Using the unnamed code at the r2SCAN+D3(BJ) level, I obtained the density and density of states near the Fermi level of 11 crystals that contain tellurium, as listed below.

| crystal | density (g/cm³) | DOS within 0.2 eV of the Fermi level (states/eV per atom) |
|---|---|---|
| PtWTe2S2 (P-6m2) | 8.79 | 0.5 |
| ZrTe2 (R-3m) | 6.14 | 0.3 |
| SiTe2 (CdI2 type) | 5.65 | 0.4 |
| Zr2TiTe6 (C2/m) | 6.21 | 0.3 |
| Pt3Te4Se2 (Cm) | 9.85 | 0.3 |
| HfTe2 (CdI2 type) | 7.78 | 0.2 |
| Hf3Te2 (I4/mmm) | 10.67 | 0.4 |
| TiTe2 (R3m) | 6.09 | 0.5 |
| NbTe2 (P6_3/mmc) | 7.09 | 1.0 |
| TeO2 (Aea2) | 6.19 | 0.0 |
| HfTiTe6 (Pm) | 7.32 | 0.3 |

No clear tendency links the density of states near the Fermi level to the density among these crystals. Split into two groups, the table gives a mean density of 8.59 g/cm³ for the 3 crystals that contain hafnium and 7.00 g/cm³ for all others. The density is nearly the same for TiTe2 and TeO2 (6.09 g/cm³ and 6.19 g/cm³), yet their densities of states near the Fermi level differ clearly: 0.5 states/eV per atom and 0.0 states/eV per atom.